### Values of formation energy and volume per atom for crystals of space group R-3m that contain niobium

This table contains calculated formation energy and volume per atom for 10 crystals of space group R-3m that contain niobium. Method: PBEsol. Code: Quantum ESPRESSO. Mean atomic mass: computed from the formula, independent of the calculations.

| crystal | formation energy (eV/atom) | volume per atom (Å³) | mean atomic mass (u) |
|---|---|---|---|
| Ta5Nb | 0.126 | 18.18 | 166.28 |
| Nb4C3 | -0.626 | 12.21 | 58.24 |
| NbMo3 | -0.076 | 15.75 | 95.19 |
| Ta2NbW2C5 | -0.336 | 10.67 | 88.25 |
| Ta2Nb2WSi5 | -0.028 | 16.31 | 87.20 |
| Nb2MoB6 | -0.636 | 8.94 | 38.51 |
| Ta2Nb2WGe5 | 0.128 | 17.32 | 109.47 |
| ZrNb3N4 | -1.397 | 10.79 | 53.25 |
| Ta2Nb2WC5 | -0.492 | 10.81 | 79.16 |
| Zr4NbN5 | -1.820 | 11.50 | 52.78 |

Of the crystals listed, Ta5Nb has the largest volume per atom (18.18 Å³) and Nb2MoB6 the smallest (8.94 Å³). A higher formation energy mostly goes with a larger volume per atom in these crystals. An exception is Ta2NbW2C5: its formation energy is higher than that of Zr4NbN5 (-0.336 eV/atom against -1.820 eV/atom), yet its volume per atom is smaller (10.67 Å³ against 11.50 Å³).